For 6 films that contain antimony, the ionisation energy and band gap were computed with PBE+D3 in VASP 6.6.1. The table shows them. The structures used here were relaxed beforehand with PBE.

```
crystal               crystal structure                     film  ionisation energy (eV)  band gap (eV)
Al3InSb2P2(010)                      Cm                   10.6 Å                     5.1          0.850
Al5Ga5In5Sb6As9(010)                  –  10 Å, Sb at the surface                     4.4          0.274
CdSbS2Cl(001)                      Pnma                   19.2 Å                     5.4          0.906
InSb(110)                   zinc blende                    7.0 Å                     4.6          0.327
GaInSbAs(11-20)                    P3m1                    4.4 Å                     5.2          1.479
Ga2SbAs(11-20)                      R3m                    8.5 Å                     4.7          0.756
```

Of the crystals in the table, GaInSbAs(11-20) has the largest band gap, 1.479 eV, and Al5Ga5In5Sb6As9(010) the smallest band gap, 0.274 eV. There is a tendency for the ionisation energy to be higher in crystals whose band gap is larger. An exception is GaInSbAs(11-20): its band gap is larger than that of CdSbS2Cl(001) (1.479 eV against 0.906 eV), yet its ionisation energy is lower (5.2 eV against 5.4 eV).